Here we compare 13 crystals that contain oxygen in terms of their band gaps. The values were computed with LAK, using VASP. The geometries used here come from an earlier relaxation with PBEsol. The mean atomic mass is included for reference. It comes from the formula, not from the calculations.

| crystal | structure | band gap (eV) | mean atomic mass (u) |
|---|---|---|---|
| K3Re2Br10O | I4/mmm | 0.0 | 81.5 |
| WPbO5 | Amm2 | 0.9 | 67.3 |
| Ba2ZrHfO6 | Fm-3m | 4.1 | 64.0 |
| HfSnO4 | R-3m | 3.2 | 60.2 |
| WO3 | P2_1/c | 1.9 | 58.0 |
| HfNbO4 | I4_1/a | 0.0 | 55.9 |
| LaScCdO4 | I4mm | 1.2 | 51.5 |
| HfNbRu2O8 | P2/m | 0.0 | 50.1 |
| BaTiO3 | R3m | 2.9 | 46.6 |
| Zn5CoO6 | P3m1 | 0.0 | 40.2 |
| V2CO | R-3m | 0.0 | 32.5 |
| P2O3 | Pccn | 2.7 | 22.0 |
| SiO2 | P6_222 | 5.9 | 20.0 |

In this table, the mean atomic mass and the band gap show no clear relation to each other.

Whether every crystal listed here can be made is not something these calculations can answer, and some are known only on paper.